Log entry: shear modulus, Debye temperature and Poisson's ratio of crystals that contain gallium

The numbers in this table are calculated, not measured: shear modulus, Debye temperature and Poisson's ratio for 6 crystals that contain gallium, from MACE-MPA-0 runs in MACE.

```
crystal,structure,shear modulus (GPa),elastic Debye temperature (K),Poisson's ratio
AlGa3Bi3P,Pmm2,16.9,177,0.34
Ga5SbAs4,Cm,29.3,271,0.28
GaB3SbP3,R3m,41.5,417,0.33
Ga4CdCuO8,F-43m,49.8,426,0.35
Sc7Ga5Ge6O30,P1,57.3,519,0.32
Sc3GaN,Pm-3m,89.5,584,0.19
```

Shear modulus and Debye temperature give the same ranking for every crystal in the table. Sc3GaN comes out with the highest Debye temperature, 584 K. The lowest Debye temperature belongs to AlGa3Bi3P, at 177 K.